# Summary of work function and surface energy in films with (001) faces

The table lists the work function and surface energy of 7 films with (001) faces, calculated with r2SCAN in GPAW 26.7.0.

```json
[
  {"crystal": "TiIrSi2(001)", "crystal structure": "P2_1/m", "film": "6.0 Å", "work function (eV)": 4.98, "surface energy (J/m²)": 1.952},
  {"crystal": "YSe(001)", "crystal structure": "rock salt", "film": "11.4 Å", "work function (eV)": 2.82, "surface energy (J/m²)": 0.478},
  {"crystal": "Ni2Cu3(001)", "crystal structure": "C2/m", "film": "7.9 Å", "work function (eV)": 4.46, "surface energy (J/m²)": 2.581},
  {"crystal": "YAs(001)", "crystal structure": "rock salt", "film": "11.5 Å", "work function (eV)": 3.88, "surface energy (J/m²)": 0.744},
  {"crystal": "TaNi3(001)", "crystal structure": "Pmmn", "film": "9.0 Å", "work function (eV)": 4.44, "surface energy (J/m²)": 2.775},
  {"crystal": "TiCu(001)", "crystal structure": "P4/nmm", "film": "11.7 Å", "work function (eV)": 4.26, "surface energy (J/m²)": 2.709},
  {"crystal": "Sr(001)", "crystal structure": "bcc", "film": "21.0 Å", "work function (eV)": 2.56, "surface energy (J/m²)": 0.373}
]
```

As the work function rises, the surface energy mostly rises too, though not in every case. TiIrSi2(001) runs against this trend: its work function is larger than that of TaNi3(001) (4.98 eV against 4.44 eV), yet its surface energy, at 1.952 J/m², is lower than the 2.775 J/m² of TaNi3(001).